# Results for films that contain magnesium: minimum direct gap and ionisation energy

Each of the 12 films that contain magnesium below was calculated with LDA in CP2K, and the table gives the resulting minimum direct gap and ionisation energy. All structures used here come from an earlier relaxation with r2SCAN.

```
crystal            crystal structure    film  minimum direct gap (eV)  ionisation energy (eV)
MgS(10-10)                    P6_3mc   3.5 Å                      1.0                    4.78
Mg2PCl(11-20)                  P-6m2   9.0 Å                      1.5                    5.22
MgSnAs2(110)                   I-42d  10.8 Å                      0.9                    5.29
MgCd2C3N6(010)                  C2/m   5.2 Å                      2.3                    5.32
MgZn2Te3(11-20)                 P3m1   6.5 Å                      2.0                    5.54
MgO(10-10)                  wurtzite   5.7 Å                      2.9                    5.70
MgZn2Se3(11-20)                 P3m1   6.1 Å                      2.1                    5.84
MgCd3O4(010)                    Amm2  12.9 Å                      0.6                    5.89
Mg3Se2S(11-20)                  P3m1   6.2 Å                      2.6                    6.02
Cs2MgCdBr6(10-10)              P-3m1  13.1 Å                      3.2                    6.03
MgTe(11-20)                 wurtzite   6.8 Å                      2.6                    6.06
NaMgF3(001)                     Pnma  10.7 Å                      5.7                    8.33
```

The minimum direct gap and the ionisation energy tend to go together. A larger minimum direct gap usually comes with a higher ionisation energy. Compare MgCd2C3N6(010) and MgCd3O4(010): the minimum direct gap is 2.3 eV for MgCd2C3N6(010) and 0.6 eV for MgCd3O4(010), while the ionisation energy is 5.32 eV and 5.89 eV. So here the larger minimum direct gap goes with the lower ionisation energy. The largest minimum direct gap in the set belongs to NaMgF3(001) at 5.7 eV, the smallest to MgCd3O4(010) at 0.6 eV.